### Calculated band gap and ionisation energy of films with (11-20) faces

Calculations with revPBE in GPAW 26.7.0 provided the band gap and ionisation energy of the 12 films with (11-20) faces listed here. Before these calculations, all structures had been relaxed with PBE.

| crystal | crystal structure | film | band gap (eV) | ionisation energy (eV) |
|---|---|---|---|---|
| AlInSbP(11-20) | R3m | 6.4 Å | 0.224 | 4.883 |
| Zr2Rh2BiSb(11-20) | R3m | 4.5 Å | 0.334 | 3.931 |
| AlInAsP(11-20) | R3m | 6.2 Å | 0.554 | 5.186 |
| AlIn2As3(11-20) | P3m1 | 6.4 Å | 0.573 | 5.011 |
| ZnCdTe2(11-20) | R3m | 9.0 Å | 1.654 | 5.205 |
| CdS(11-20) | wurtzite | 6.3 Å | 2.106 | 6.043 |
| ZnCdSeS(11-20) | P3m1 | 6.2 Å | 2.111 | 5.896 |
| MgZnO2(11-20) | P3m1 | 9.9 Å | 2.130 | 5.590 |
| Zn3CdSe2S2(11-20) | P3m1 | 6.0 Å | 2.184 | 5.846 |
| BeTe(11-20) | wurtzite | 14.0 Å | 3.381 | 5.310 |
| BaSrF4(11-20) | R-3m | 8.6 Å | 5.403 | 6.292 |
| CaClF(11-20) | P6_3/mmc | 3.9 Å | 5.559 | 7.966 |

As a tendency, the band gap is larger for the crystals with a higher ionisation energy. CdS(11-20) does not follow this tendency: its ionisation energy is higher than that of BeTe(11-20) (6.043 eV compared with 5.310 eV), yet its band gap is smaller (2.106 eV compared with 3.381 eV). Among these crystals, the ionisation energy is highest for CaClF(11-20), at 7.966 eV, and lowest for Zr2Rh2BiSb(11-20), at 3.931 eV.